## Calculated minimum direct gap, bulk modulus, longitudinal speed of sound and elastic constant C44 of crystals that contain lithium

In GPAW, with r2SCAN+D3(BJ), the minimum direct gap, bulk modulus, longitudinal speed of sound and elastic constant C44 were calculated for 9 crystals that contain lithium, and the table reports the results.

```
crystal     structure  minimum direct gap (eV)  bulk modulus (GPa)  longitudinal speed of sound (km/s)  C44 (GPa)
Li2S     antifluorite                     5.03                  44                                 7.4      37.54
Li2Se    antifluorite                     4.17                  37                                 5.1      31.42
Li3P            Fm-3m                     4.12                  49                                 8.0      73.96
Li2Te    antifluorite                     3.91                  28                                 4.0      23.47
Li3As           Fm-3m                     3.28                  43                                 5.8      65.81
LiInS2          I-42d                     2.75                  43                                 4.4      27.89
LiZnP    half-Heusler                     2.30                  73                                 6.4      65.22
LiInTe2         I-42d                     1.98                  28                                 3.0      17.52
LiZnAs   half-Heusler                     1.34                  63                                 5.1      54.40
```

Where the elastic constant C44 is higher, the bulk modulus is usually higher too. Compare Li3P and LiZnP. Although the elastic constant C44 of Li3P is higher (73.96 GPa against 65.22 GPa), its bulk modulus (49 GPa) is lower than the 73 GPa of LiZnP. Another exception is Li3As compared with LiZnAs. Although the elastic constant C44 of Li3As is higher (65.81 GPa versus 54.40 GPa), its bulk modulus (43 GPa) is lower than that of LiZnAs (63 GPa).